The volume per atom and formation energy of crystals of space group P6/mmm

The table below lists the volume per atom and formation energy of 10 crystals of space group P6/mmm. I calculated all values with PBEsol in GPAW 26.7.0.

```
crystal,volume per atom (Å³),formation energy (eV/atom)
Hf4Tl3,21.7,0.056
CaZn2,20.8,-0.241
ZrCo6Si6,11.8,-0.679
YSc3B8,10.3,-0.809
CeIr3B2,13.4,-0.655
KAl9Co2,17.5,-0.304
LuCo4B,11.6,-0.337
YCo3Ir2,14.8,-0.127
KGa9Co2,17.2,-0.286
KIn9Co2,22.8,-0.121
```

The volume per atom and the formation energy largely move in step: the larger the one, the higher the other, as a rule. KAl9Co2 and YCo3Ir2 break the pattern. With 17.5 Å³, KAl9Co2 has the larger volume per atom (against 14.8 Å³ for YCo3Ir2), while its formation energy of -0.304 eV/atom is lower than the -0.127 eV/atom of YCo3Ir2.